Table 1 lists the Debye temperature, volume per atom, elastic constant C13 and Poisson's ratio of 8 crystals of space group P4/nmm. I calculated all values with PET-MAD-S 1.6 in UPET.

| crystal | elastic Debye temperature (K) | volume per atom (Å³) | C13 (GPa) | Poisson's ratio |
|---|---|---|---|---|
| HfTiN2 | 563.0 | 10.7 | 88.41 | 0.247 |
| RuWN | 427.4 | 11.5 | 221.11 | 0.341 |
| TaRuGe | 367.7 | 16.0 | 144.36 | 0.273 |
| ThCu2Ge2 | 254.5 | 17.5 | 87.50 | 0.350 |
| CaIF | 245.8 | 24.2 | 19.28 | 0.260 |
| NaMgBi | 206.6 | 28.9 | 15.41 | 0.228 |
| BaCdBiF | 168.5 | 27.0 | 28.75 | 0.293 |
| RbZnBi | 144.1 | 33.1 | 12.38 | 0.243 |

On the whole, the volume per atom falls as the Debye temperature rises: where the Debye temperature is higher, the volume per atom is mostly smaller. An exception is NaMgBi: its Debye temperature of 206.6 K is higher than that of BaCdBiF (168.5 K), but its volume per atom is larger, 28.9 Å³ compared with 27.0 Å³. I find the largest volume per atom for RbZnBi (33.1 Å³) and the smallest volume per atom for HfTiN2 (10.7 Å³).